Listed below are 12 strontium vacancies with their maximum shift of a host atom and outward shift of the neighbours, as computed with PBEsol in the unnamed plane-wave code.

\begin{tabular}{lrrrr}
\hline
crystal & crystal structure & defect & max. shift of a host atom (Å) & mean outward shift of neighbours (Å) \\
\hline
SrTiGeO5 & P2\_1/c & Sr vacancy, cell of 31 atoms & 0.324 & 0.05 \\
Sr4AlMoO8 & Cmmm & Sr vacancy (site 1 of 2), cell of 27 atoms & 0.201 & 0.09 \\
SrAlGe & P-6m2 & Sr vacancy, cell of 23 atoms & 0.615 & -0.20 \\
Sr2ZnMoO6 & I4/m & Sr vacancy, cell of 29 atoms & 0.325 & 0.06 \\
SrZn2Sb2 & P-3m1 & Sr vacancy, cell of 29 atoms & 0.110 & -0.11 \\
Sr2Ca2Sb2O & Imm2 & Sr vacancy (10-fold site), cell of 34 atoms & 0.143 & 0.02 \\
SrPt3P & P4/nmm & Sr vacancy, cell of 29 atoms & 0.195 & -0.05 \\
Sr3Ir2O7 & Ccce & Sr vacancy (8-fold site), cell of 47 atoms & 0.210 & 0.09 \\
Sr2Cd5Pt5 & Amm2 & Sr vacancy, cell of 35 atoms & 0.731 & -0.08 \\
SrTiO3 & P6\_3/mmc & Sr vacancy (9-fold site), cell of 29 atoms & 0.169 & 0.02 \\
SrAl2 & cubic Laves & Sr vacancy, cell of 47 atoms & 0.179 & -0.02 \\
SrZnSbF & P4/nmm & Sr vacancy, cell of 31 atoms & 0.261 & 0.26 \\
\hline
\end{tabular}

No clear relation between the outward shift of the neighbours and the maximum shift of a host atom is apparent in the table. The largest and smallest values of the maximum shift of a host atom are those of the Sr vacancy in Sr2Cd5Pt5 (0.731 Å) and the Sr vacancy in SrZn2Sb2 (0.110 Å).